We calculated the refractive index at 193 nm, median optical transition energy and onset of strong absorption of 7 crystals that contain tantalum with r2SCAN (shifted to the DD-RSH-CAM gap), using VASP, and collect the results here.

```
crystal            refractive index at 193 nm  median optical transition energy (eV)  onset of absorption above 10 per μm (eV)
TaNbAl2O8 (P2)                            2.9                                 11.568                                      6.36
Sc2TaNbO8 (P2)                            2.8                                 10.443                                      6.57
TaNbIn2O8 (P2)                            2.8                                 10.543                                      6.41
Y2TaNbO8 (P2)                             2.5                                 11.423                                      6.91
Sr2TaAlO6 (Fm-3m)                         2.3                                 12.578                                      7.05
Li3TaO4 (I-43m)                           2.1                                 12.776                                      8.07
Li2TaBiO6 (R3)                            1.9                                  8.535                                      4.32
```

The median optical transition energy spans from 8.535 eV for Li2TaBiO6 to 12.776 eV for Li3TaO4. Crystals with a higher median optical transition energy mostly have a higher onset of strong absorption as well, though the trend is not strict. One exception is TaNbAl2O8, with a median optical transition energy of 11.568 eV and an onset of strong absorption of 6.36 eV, compared with Sc2TaNbO8, with a median optical transition energy of 10.443 eV and an onset of strong absorption of 6.57 eV. Its median optical transition energy is higher, but its onset of strong absorption is lower.